Calculations with PBE+D3(BJ), carried out in GPAW 26.7.0, yielded the maximum zone-centre phonon frequency without LO shift, formation energy, minimum optical phonon frequency and mean nearest-neighbour distance of the 8 crystals of three elements shown in the table.

| crystal | max. phonon at Γ, no LO shift (cm⁻¹) | formation energy (eV/atom) | min. optical phonon at Γ (cm⁻¹) | mean nearest-neighbour distance (Å) |
|---|---|---|---|---|
| WSnS4 (P-6m2) | 403 | −0.506 | 31.5 | 2.4992 |
| TaSeS (P-6m2) | 388 | −0.996 | 19.7 | 2.5315 |
| ZrTiS4 (P3m1) | 365 | −1.521 | 20.4 | 2.4869 |
| Zn2PBr (R3m) | 356 | −0.414 | 47.5 | 2.3606 |
| MoTeSe (P6_3mc) | 322 | −0.466 | 31.2 | 2.5927 |
| Mg2BiBr (R3m) | 270 | −0.481 | 33.5 | 2.7814 |
| LiSbSe2 (P4/nmm) | 254 | −0.626 | 10.0 | 2.6745 |
| Hf3TeSe5 (R3) | 215 | −1.243 | 56.8 | 2.6882 |

A general tendency is observed for the maximum zone-centre phonon frequency without LO shift to fall as the mean nearest-neighbour distance rises. An exception is formed by WSnS4 and Zn2PBr: WSnS4 has the larger mean nearest-neighbour distance (2.4992 Å against 2.3606 Å), yet its maximum zone-centre phonon frequency without LO shift is higher (403 cm⁻¹ against 356 cm⁻¹). The largest mean nearest-neighbour distance in the table is found for Mg2BiBr (2.7814 Å), the smallest for Zn2PBr (2.3606 Å).